Values of shear modulus and density for crystals of space group P31m

The 9 crystals of space group P31m below are listed with their shear modulus and density, computed by MACE-MPA-0 in MACE 0.3.16.

| crystal | shear modulus (GPa) | density (g/cm³) |
|---|---|---|
| Mg3SiGe2P3N3 | 41 | 3.2 |
| Al6Sb3As2P | 30 | 3.8 |
| Si5SnC6 | 135 | 4.0 |
| Ga6Sb3AsP2 | 30 | 4.9 |
| SiGe8Sn3 | 31 | 5.1 |
| Eu3Zn6AsP5 | 36 | 5.9 |
| Cd2BiAsTe6 | 6 | 6.5 |
| HfAlN | 58 | 9.3 |
| TaNbN | 99 | 11.7 |

The shear modulus does not follow the density in any consistent way here. Mean density: 8.1 g/cm³ for the 3 crystals that contain nitrogen, 5.0 g/cm³ for the rest. The density ranges from 3.2 g/cm³ for Mg3SiGe2P3N3 to 11.7 g/cm³ for TaNbN.